**Surface energy and density of states near the Fermi level across films with (010) faces**

For 9 films with (010) faces, the surface energy and density of states near the Fermi level given below were calculated at the PBEsol level using Quantum ESPRESSO.

| crystal | crystal structure | film | surface energy (J/m²) | DOS within 0.2 eV of the Fermi level (states/eV per atom) |
|---|---|---|---|---|
| WMoO5(010) | Amm2 | 5.6 Å | 0.8 | 0.26 |
| TiIrO4(010) | Cmmm | 9.7 Å | 1.0 | 0.51 |
| TiRuO4(010) | Cmmm | 9.9 Å | 0.7 | 0.53 |
| TiGe2(010) | Fddd | 8.5 Å | 1.5 | 0.55 |
| TiNbSi2(010) | Cmmm | 9.0 Å | 1.5 | 0.69 |
| TaIrSi(010) | Pnma | 3.8 Å | 2.8 | 0.79 |
| Ti2SiGe(010) | C2/m | 5.4 Å | 1.8 | 0.87 |
| Zr2NiPt(010) | Amm2 | 10.1 Å | 2.1 | 0.93 |
| Ta3Mo2(010) | Fmmm | 6.9 Å | 2.9 | 1.11 |

The highest density of states near the Fermi level in the table belongs to Ta3Mo2(010) (1.11 states/eV per atom). The lowest belongs to WMoO5(010) (0.26 states/eV per atom). Crystals with a higher density of states near the Fermi level tend to have a higher surface energy as well.

The tendency does not hold for TiRuO4(010) compared with WMoO5(010). Although the density of states near the Fermi level of TiRuO4(010) is higher, 0.53 states/eV per atom as opposed to 0.26 states/eV per atom, its surface energy of 0.7 J/m² is lower than the 0.8 J/m² of WMoO5(010). For the 3 crystals that contain oxygen, the density of states near the Fermi level averages 0.43 states/eV per atom. The remaining crystals average 0.82 states/eV per atom.